Given below are density of states near the Fermi level and Fermi velocity of 18 crystals of two elements, as calculated with RPBE using SIESTA 5.4.2. The crystal structures had been relaxed with a different method, PBE, before these calculations. No calculation was needed for the mean atomic mass, which follows directly from the formula.

| crystal | DOS within 0.2 eV of the Fermi level (states/eV per atom) | mean Fermi velocity (×10⁵ m/s) | mean atomic mass (u) |
|---|---|---|---|
| CoPt (CsCl type) | 1.62 | 2.46 | 127 |
| In2Cu (I4/mmm) | 0.42 | 11.42 | 98 |
| LiAl (Fd-3m) | 0.17 | 5.66 | 17 |
| Be2B (antifluorite) | 0.25 | 9.63 | 10 |
| ZrS (P4/nmm) | 0.64 | 5.11 | 62 |
| AlRh (CsCl type) | 0.29 | 5.55 | 65 |
| TaV (P2_1/m) | 1.54 | 3.15 | 116 |
| GaCo (CsCl type) | 0.64 | 2.48 | 64 |
| MgRh (CsCl type) | 0.61 | 6.08 | 64 |
| NiSi (CsCl type) | 0.32 | 6.85 | 43 |
| Ti2Zn (I4/mmm) | 0.98 | 2.74 | 54 |
| Co2Pd (CdI2 type) | 0.88 | 3.65 | 75 |
| NiO (rock salt) | 0.40 | 2.59 | 37 |
| CoCu (P-3m1) | 0.51 | 5.04 | 61 |
| HfCo (CsCl type) | 0.66 | 4.09 | 119 |
| CoAg (WC type) | 0.99 | 3.42 | 83 |
| Ni2Cu (I4/mmm) | 1.43 | 2.21 | 60 |
| HfN (wurtzite) | 0.72 | 3.76 | 96 |

A higher Fermi velocity mostly goes with a lower density of states near the Fermi level here. Against this trend, the density of states near the Fermi level of HfCo (0.66 states/eV per atom) is higher than that of NiO (0.40 states/eV per atom), even though the Fermi velocity of HfCo (4.09 ×10⁵ m/s) is higher than that of NiO (2.59 ×10⁵ m/s). Another exception is given by In2Cu and LiAl. The Fermi velocity of In2Cu is higher, at 11.42 ×10⁵ m/s against 5.66 ×10⁵ m/s, but its density of states near the Fermi level of 0.42 states/eV per atom is higher than that of LiAl, which is 0.17 states/eV per atom. Of all entries, In2Cu has the highest Fermi velocity (11.42 ×10⁵ m/s) and Ni2Cu the lowest (2.21 ×10⁵ m/s). A close match in Fermi velocity is found for CoPt and GaCo, at 2.46 ×10⁵ m/s and 2.48 ×10⁵ m/s. In density of states near the Fermi level they are clearly apart, at 1.62 states/eV per atom and 0.64 states/eV per atom.